# Table of maximum zone-centre phonon frequency without LO shift, density and minimum optical phonon frequency for crystals that contain zirconium

This table records the maximum zone-centre phonon frequency without LO shift, density and minimum optical phonon frequency calculated for 9 crystals that contain zirconium. MACE was used with MACE-MPA-0+D3(BJ) throughout. No calculation was needed for the mean atomic mass, which followed from the formula.

| crystal | max. phonon at Γ, no LO shift (cm⁻¹) | density (g/cm³) | min. optical phonon at Γ (cm⁻¹) | mean atomic mass (u) |
|---|---|---|---|---|
| ZrHf2SnS8 (P2/m) | 331.19 | 5.18 | 25.69 | 69 |
| ZrSn3S8 (P2/m) | 323.84 | 4.39 | 34.86 | 59 |
| RbZr2InO6 (I-42m) | 744.29 | 5.78 | -132.99 | 48 |
| ZrTiP2Cl2 (Pm) | 329.59 | 3.26 | 83.21 | 45 |
| ZrAl2PbO6 (I-42m) | 716.01 | 7.05 | -231.18 | 45 |
| Sr2ZrTiO6 (Amm2) | 792.21 | 5.13 | 68.58 | 41 |
| Zr3TiO8 (C222) | 755.22 | 4.45 | 75.28 | 37 |
| KScZr2O6 (P4/mmm) | 841.79 | 4.35 | -315.50 | 36 |
| Zr3Si3N8 (P-6) | 815.95 | 4.25 | -251.36 | 34 |

No crystal in the table had a maximum zone-centre phonon frequency without LO shift above that of KScZr2O6, which was 841.79 cm⁻¹, or below that of ZrSn3S8, which was 323.84 cm⁻¹. Crystals with a higher mean atomic mass mostly had a lower maximum zone-centre phonon frequency without LO shift. The tendency did not hold for RbZr2InO6 and ZrTiP2Cl2. RbZr2InO6 had a mean atomic mass of 48 u and a maximum zone-centre phonon frequency without LO shift of 744.29 cm⁻¹, while ZrTiP2Cl2 had 45 u and 329.59 cm⁻¹, so the higher mean atomic mass came with the higher maximum zone-centre phonon frequency without LO shift. Splitting the table into the 5 crystals that contain oxygen and the rest gave mean maximum zone-centre phonon frequencies without LO shift of 769.90 cm⁻¹ and 450.14 cm⁻¹.

In the table of phonon frequencies, a negative value was used to record an imaginary frequency, which showed that the structure in this form was not stable.